# Table of change in volume per atom, maximum gap near the Fermi level and distance to the site's neighbours for point defects in crystals that contain zinc

Below are 7 point defects in crystals that contain zinc. For each, the change in volume per atom, maximum gap near the Fermi level and distance to the site's neighbours were calculated with PBEsol, using Quantum ESPRESSO.

| crystal | crystal structure | defect | change in volume (%) | max. gap near the Fermi level (eV) | mean distance to neighbours (Å) |
|---|---|---|---|---|---|
| ZnAl2O4 | spinel | 12.5% Ga | 0.91 | 3.694 | 1.9284 |
| ZnS | P6_3mc | N-doped, cell of 32 atoms | -3.03 | 1.940 | 1.9572 |
| ZnSnO3 | R-3 | Ga-doped, cell of 40 atoms | 0.42 | 1.242 | 2.0594 |
| MgZn5O6 | C222 | Al-doped, cell of 24 atoms | -0.02 | 1.050 | 1.8051 |
| MgZnCd2Se4 | Amm2 | Al-doped, cell of 32 atoms | 0.36 | 0.890 | 2.4300 |
| ZnHgS2 | P3m1 | 25% Ga | -1.31 | 0.521 | 2.3538 |
| ZnO | zinc blende | 25% Cl | 18.83 | 0.382 | 2.4593 |

Among these crystals, the maximum gap near the Fermi level of ZnAl2O4 with 12.5% Ga is largest, namely 3.694 eV. That of ZnO with 25% Cl is smallest, namely 0.382 eV. On the whole, the maximum gap near the Fermi level is smaller where the distance to the site's neighbours is larger. This is a tendency, not a law. Compare N-doped ZnS and Al-doped MgZn5O6. The distance to the site's neighbours of N-doped ZnS is larger, at 1.9572 Å against 1.8051 Å. Yet its maximum gap near the Fermi level is larger: 1.940 eV against 1.050 eV.